The mean nearest-neighbour distance, density of states near the Fermi level and density shown here for 12 crystals of space group Amm2 were obtained by calculation, with PBE as the method and GPAW as the program. Unlike the other columns, the mean atomic mass needs no calculation beyond the chemical formula. A calculation of this kind does not establish that each crystal can be made, and some of these are known only on paper.

| crystal | mean nearest-neighbour distance (Å) | DOS within 0.2 eV of the Fermi level (states/eV per atom) | mean atomic mass (u) | density (g/cm³) |
|---|---|---|---|---|
| LiBC5 | 1.59 | 0.02 | 11.1 | 1.99 |
| Mg3B5C | 1.96 | 0.15 | 15.4 | 2.78 |
| Al3GeB5 | 1.98 | 0.20 | 23.1 | 3.63 |
| LiGe2C4 | 1.72 | 0.31 | 28.6 | 3.75 |
| VSi | 2.54 | 0.57 | 39.5 | 4.94 |
| TaSi3Ge4 | 2.45 | 0.34 | 69.5 | 4.97 |
| Lu2Al2InAs | 2.87 | 0.30 | 98.9 | 7.72 |
| ZrWSi2Ge2 | 2.74 | 0.36 | 79.4 | 8.30 |
| LuNiC2 | 1.82 | 0.27 | 64.4 | 9.20 |
| NbWMoC3 | 2.20 | 0.49 | 68.1 | 10.48 |
| Ta3Nb3Zn4 | 2.55 | 0.91 | 108.3 | 10.81 |
| Hf3CoPd2Ge3 | 2.57 | 0.60 | 113.9 | 11.43 |

There is a tendency here: where the density is higher, the density of states near the Fermi level is mostly higher as well. One exception is LuNiC2 compared with VSi. Although the density of LuNiC2 is higher, at 9.20 g/cm³ against 4.94 g/cm³, its density of states near the Fermi level of 0.27 states/eV per atom is lower than the 0.57 states/eV per atom of VSi. If we separate out the 3 crystals that contain boron, their mean density of states near the Fermi level is 0.12 states/eV per atom, against 0.46 states/eV per atom for the rest. The density of states near the Fermi level spans from 0.02 states/eV per atom for LiBC5 up to 0.91 states/eV per atom for Ta3Nb3Zn4.